**Calculated maximum atomic spin moment and substitution energy for point defects in crystals that contain sulfur**

Using Quantum ESPRESSO with PBE, the maximum atomic spin moment and substitution energy were calculated for 10 point defects in crystals that contain sulfur. The table below shows what came out.

```
crystal	crystal structure	defect	max. spin moment of an atom (μB)	substitution energy (eV)
InCo3SnS2	R-3m	Bi-doped, cell of 28 atoms	0.120	0.8
Sn2Se3S	–	Ga-doped, sheet, cell of 36 atoms	0.054	0.7
S	P3_121	Bi-doped, cell of 27 atoms	0.203	0.5
CuBS2	I-42d	I-doped, cell of 32 atoms	0.142	3.2
NiS	rock salt	Bi-doped, cell of 28 atoms	0.001	0.8
Rb2TeS	P3	Bi-doped, cell of 36 atoms	0.150	1.7
Li2S	Immm	Bi-doped, +3.6% biaxial strain in the (110) plane, cell of 24 atoms	0.205	4.3
HgSO4	–	Au-doped, sheet, cell of 24 atoms	0.335	1.7
FeCu2SnS4	Fmm2	Ge-doped, cell of 32 atoms	3.022	0.1
Mg2TeS	Cm	Bi-doped, +2.4% biaxial strain in the (11-20) plane, cell of 32 atoms	0.210	2.4
```

The substitution energy spans a range from 0.1 eV for Ge-doped FeCu2SnS4 up to 4.3 eV for Bi-doped Li2S. These are the lowest and highest values in the table. Sorting the crystals by substitution energy does not bring any order into the maximum atomic spin moment. In this table, the two properties are not clearly related.

For these defects, which are all neutral, the energies are based on exchanging atoms with the pure elements.